Crystals with the spinel structure: shear modulus, density, bulk modulus and lattice parameter a

Using UPET 0.3.1 and the PET-MAD-S 1.6 method, we computed the shear modulus, density, bulk modulus and lattice parameter a for 8 crystals with the spinel structure, and the table gathers them in one place.

```
crystal	shear modulus (GPa)	density (g/cm³)	bulk modulus (GPa)	a (Å)
Na2WSe4	11.9	4.7	25.48	11.5924
Na2WS4	15.2	3.5	30.41	11.0609
MgAl2Se4	31.6	4.2	70.26	10.7527
CaIn2O4	41.6	5.6	134.83	9.2724
In2CdO4	43.4	6.9	144.65	9.1930
ZrHf2N4	100.0	9.1	224.40	9.0435
MgIn2O4	62.5	5.9	150.26	8.9375
ZnIn2O4	61.8	6.7	153.65	8.9197
```

Crystals with a higher bulk modulus tend to have a higher shear modulus as well. Compare ZnIn2O4 and MgIn2O4: the bulk modulus is higher for ZnIn2O4 (153.65 GPa, against 150.26 GPa), while the shear modulus is lower (61.8 GPa, against 62.5 GPa). Of the crystals in the table, 4 contain indium. Their mean bulk modulus is 145.85 GPa, against 87.64 GPa for the others. The bulk modulus ranges from 25.48 GPa for Na2WSe4 up to 224.40 GPa for ZrHf2N4.